Listed below are 6 crystals of space group Cm that contain phosphorus together with their lattice parameter b and lattice parameter a. These values were obtained from calculations with rev-vdW-DF2 performed in CP2K 2026.2.

\begin{tabular}{lrr}
\hline
crystal & b (Å) & a (Å) \\
\hline
NbAsP & 3.351 & 9.215 \\
In2B2PN3 & 3.299 & 12.112 \\
NbWAsP3 & 3.286 & 8.914 \\
InB3P2N2 & 3.151 & 11.734 \\
GaB3P2N2 & 3.067 & 11.452 \\
AlB3P2N2 & 3.052 & 11.314 \\
\hline
\end{tabular}

The lattice parameter b ranged from 3.052 Å for AlB3P2N2 to 3.351 Å for NbAsP. For these crystals, the lattice parameter b was not a useful guide to the lattice parameter a, as the two showed no clear relation.

The calculations gave no indication of whether every crystal considered could be synthesized. Some were known only as hypothetical structures.